**Crystals that contain silver, with computed mean nearest-neighbour distance and density**

Calculations with PBE in VASP were carried out for 9 crystals that contain silver, and the resulting mean nearest-neighbour distance and density are tabulated below. The column of mean atomic masses was derived from the formulas, not from the calculations.

```
crystal,structure,mean nearest-neighbour distance (Å),mean atomic mass (u),density (g/cm³)
Ag2AuSn,Pmm2,2.97,132.85,11.335
Ag2PdSn,Pmm2,2.88,110.22,10.048
Ag3Br2Cl,P-3m1,2.87,86.48,6.006
Li2In3Ag3,Cm,2.88,85.24,7.336
LiMgAg2,P4/mmm,2.83,61.75,5.869
Ag2SnAs2S6,P-3,2.37,61.51,4.171
Al4CuAg,P4/mmm,2.54,46.56,4.312
Ag2CO3,P6_3/mmc,1.72,45.96,5.355
KLi2Ta2Nb2AgO12,R3,1.99,45.03,6.023
```

The mean nearest-neighbour distance ranges from 1.72 Å for Ag2CO3 to 2.97 Å for Ag2AuSn. If the crystals are compared pairwise, the one with the higher mean atomic mass mostly also has the larger mean nearest-neighbour distance. An exception to this is found in Ag3Br2Cl and Li2In3Ag3. The mean atomic mass of Ag3Br2Cl is higher (86.48 u against 85.24 u), yet its mean nearest-neighbour distance is smaller, at 2.87 Å compared with 2.88 Å. If Al4CuAg is compared with Ag2CO3, the values of mean atomic mass, 46.56 u and 45.96 u, are seen to be close, while those of mean nearest-neighbour distance, 2.54 Å and 1.72 Å, are not.